The table lists the volume per atom and density of 17 crystals of four elements, as calculated with PET-OMat-S in UPET. It should be kept in mind that the mean atomic mass is given by the formula alone.

```
crystal              volume per atom (Å³)  mean atomic mass (u)  density (g/cm³)
SrGaSnH (P3m1)                     22.415                    69            5.131
Al2Ga2B3As7 (I-4m2)                19.211                    54            4.632
Ga3In3Sb2N4 (P3m1)                 18.749                    71            6.297
SnGeSiC (P-4m2)                    18.613                    58            5.162
Sc3Al3Ga2Ru (P-62m)                17.843                    51            4.719
ZrTiSiGe (Pmm2)                    17.310                    60            5.751
TaNbAsP (Pmm2)                     16.881                    95            9.339
LiCuHBr (R3m)                      16.859                    38            3.728
Cu3Ag2PdSn2 (Pm)                   16.462                    94            9.460
ZrCuSiAs (P4/nmm)                  16.289                    64            6.569
Al4PtRh2Ru (P4mm)                  13.782                    76            9.186
YAlIn2N4 (Pmm2)                    12.489                    50            6.674
Mn2FeNi12Pt (Pmmm)                 11.436                    67            9.666
Li2CuW2O8 (P-1)                    11.365                    44            6.441
Fe2PdPtB2 (Fmm2)                   10.821                    72           11.120
TiVCN (R3m)                         9.398                    31            5.514
AlInB6N8 (Cm)                       8.318                    20            3.977
```

The lowest density was calculated for LiCuHBr and the highest for Fe2PdPtB2, with values of 3.728 g/cm³ and 11.120 g/cm³ respectively. Crystals with a higher mean atomic mass tend to have a higher density as well. Against the trend, a higher mean atomic mass is found for SrGaSnH than for YAlIn2N4 (69 u and 50 u), whereas the density of SrGaSnH is lower: 5.131 g/cm³, compared with 6.674 g/cm³. Heavier atoms are found in SrGaSnH than in YAlIn2N4, yet SrGaSnH is the less dense. Density equals the mean atomic mass divided by the volume per atom, and the volume per atom of SrGaSnH, 22.415 Å³, is sufficiently larger than that of YAlIn2N4, 12.489 Å³, to explain this. Al2Ga2B3As7 and TiVCN also depart from the tendency. Although a higher mean atomic mass is obtained for Al2Ga2B3As7 (54 u, compared with 31 u for TiVCN), its density of 4.632 g/cm³ is lower than the 5.514 g/cm³ found for TiVCN. The lower density of Al2Ga2B3As7 compared with TiVCN is accounted for by its volume per atom of 19.211 Å³, against 9.398 Å³. As density is mean atomic mass over volume per atom, this difference in volume more than offsets the heavier atoms of Al2Ga2B3As7. Among the crystals, 3 contain platinum. Their mean density is 9.991 g/cm³, against 5.957 g/cm³ for the remainder. Although Ga3In3Sb2N4 and Fe2PdPtB2 have almost equal mean atomic masses (71 u and 72 u), their densities are clearly different, at 6.297 g/cm³ and 11.120 g/cm³.